Calculated mean nearest-neighbour distance and density of crystals of three elements

We calculated the mean nearest-neighbour distance and density of 10 crystals of three elements with SevenNet-0, using SevenNet 0.13.0. The values are collected below. Unlike the other columns, the mean atomic mass needs no calculation and follows from the formula.

```
crystal      structure  mean nearest-neighbour distance (Å)  mean atomic mass (u)  density (g/cm³)
La4PbSb2         I-42d                                 3.25                143.77              7.1
Ge2SnTe3        P4/mmm                                 3.03                107.80              6.2
PbSnS2            R-3m                                 2.96                 97.51              6.2
Zr6ZnNi           Pm-3                                 2.79                 83.93              6.9
Sc3PbB           Pm-3m                                 2.54                 70.58              5.7
MoSO      half-Heusler                                 2.35                 48.00              6.0
Ti4WC5            R-3m                                 2.16                 43.54              7.1
ZrTiSi4           P2/c                                 2.59                 41.91              4.5
Cu2SnF6          P-31m                                 2.10                 39.98              5.0
K2CoF4          I4/mmm                                 2.22                 30.45              3.2
```

Sorting by mean atomic mass roughly sorts by density too: a higher mean atomic mass mostly goes with a higher density. The tendency does not hold for Ge2SnTe3 and Ti4WC5. With a mean atomic mass of 107.80 u against 43.54 u, Ge2SnTe3 still has a density of 6.2 g/cm³, which is lower than the 7.1 g/cm³ of Ti4WC5. Volume per atom explains why Ge2SnTe3 is less dense than Ti4WC5. It is 29.0 Å³ for Ge2SnTe3 and 10.2 Å³ for Ti4WC5, a large enough gap to offset the heavier atoms of Ge2SnTe3.